This table collects calculated lattice parameter a, elastic constant C44 and Poisson's ratio for 7 crystals of space group Fm-3m that contain gold, obtained with EAM in LAMMPS 22 Jul 2025.

| crystal | a (Å) | C44 (GPa) | Poisson's ratio |
|---|---|---|---|
| NiAu7 | 8.05 | 50 | 0.407 |
| CuAu7 | 8.06 | 50 | 0.408 |
| Au7Pd | 8.11 | 46 | 0.416 |
| Cu7Au | 7.37 | 51 | 0.388 |
| AuPt7 | 7.88 | 66 | 0.408 |
| Ni7Au | 7.19 | 101 | 0.319 |
| Au7Pt | 8.12 | 43 | 0.420 |

Of all entries, Au7Pt has the largest lattice parameter a, 8.12 Å, and Ni7Au the smallest, 7.19 Å. As a tendency, lattice parameter a and elastic constant C44 move in opposite directions across these crystals. The tendency does not hold for AuPt7 and Cu7Au. With 7.88 Å against 7.37 Å, AuPt7 leads in lattice parameter a, while its elastic constant C44 of 66 GPa is higher than the 51 GPa of Cu7Au.